The following table reports calculated longitudinal speeds of sound for 8 crystals that contain gadolinium, obtained with PET-OMat-S in UPET 0.3.1. Unlike the other columns, the mean atomic mass does not result from the calculations and is obtained from the formula alone.

```
crystal             longitudinal speed of sound (km/s)  mean atomic mass (u)
GdLuTe2 (R-3m)                                   3.197                146.85
GdY (R-3m)                                       2.951                123.08
GdCoNi4 (Cmmm)                                   5.002                 75.16
GdYPt2Pb2 (R3m)                                  2.965                175.12
GdFe2Ge2 (I4/mmm)                                4.578                 82.84
GdCrGe3 (P6_3/mmc)                               4.544                 85.43
GdCoAgB2 (I-4m2)                                 5.127                 69.13
GdErV2O8 (I-4m2)                                 5.837                 46.20
```

The longitudinal speed of sound and the mean atomic mass are inversely correlated: where the longitudinal speed of sound is higher, the mean atomic mass is usually lower. For GdLuTe2 and GdY the trend is reversed: GdLuTe2 has the higher longitudinal speed of sound of the two (3.197 km/s against 2.951 km/s), while its mean atomic mass is higher (146.85 u against 123.08 u).